Calculated Young's modulus, mean nearest-neighbour distance, longitudinal speed of sound and transverse speed of sound, crystals that contain lutetium

The table lists the Young's modulus, mean nearest-neighbour distance, longitudinal speed of sound and transverse speed of sound of 20 crystals that contain lutetium. All values were calculated with SevenNet-0 in SevenNet 0.13.0.

```
crystal,structure,Young's modulus (GPa),mean nearest-neighbour distance (Å),longitudinal speed of sound (km/s),transverse speed of sound (km/s)
LuGaIn2,P4/mmm,31,3.1697,2.80,1.1
LiLuRhSb,F-43m,59,2.8507,3.87,1.5
LuAg2RuO4,C2/m,79,2.1105,4.51,1.9
LuFeAg2O4,C2/m,89,2.0868,4.66,2.1
LaLuGa2O6,P4/mmm,129,2.0750,5.57,2.4
LaLuTa2O8,P-1,146,1.9792,4.96,2.5
LuGaO3,R-3,169,2.0252,5.63,2.8
LaLu2AlO6,R3,160,2.0633,5.51,2.8
LuTaO4,Cmmm,207,2.0309,5.62,3.0
LuYV2O8,I-4,141,1.8548,6.09,3.0
LuCuO3,cubic perovskite,220,2.0271,5.78,3.0
Lu2AlGaO6,C2/m,213,1.9887,5.85,3.2
Lu2ScAlO6,R3,201,2.0155,5.99,3.3
LuYSc2O6,R3,172,2.1336,6.30,3.5
LuAl2GaO6,R3,218,1.9316,6.74,3.6
LuScSi2O7,C2/m,170,1.7350,7.02,3.7
LuScSi2O7,C2,171,1.7353,7.02,3.7
LuSc2AlO6,R3,212,2.0080,7.18,3.8
Lu3Si5N9O,Pbcm,255,1.8121,6.99,4.0
LuAl3O6,R3,250,1.9101,7.30,4.0
```

Where the longitudinal speed of sound was higher, the mean nearest-neighbour distance was mostly smaller. An example that did not follow was LuYSc2O6 against LaLuTa2O8. The longitudinal speed of sound was 6.30 km/s for LuYSc2O6 and 4.96 km/s for LaLuTa2O8, yet the mean nearest-neighbour distance of LuYSc2O6 (2.1336 Å) was larger than that of LaLuTa2O8 (1.9792 Å). Of all entries, LuGaIn2 had the largest mean nearest-neighbour distance, at 3.1697 Å, and LuScSi2O7 (C2/m) the smallest, at 1.7350 Å. These calculations did not show whether all of these crystals can be made, and some of them exist only on paper.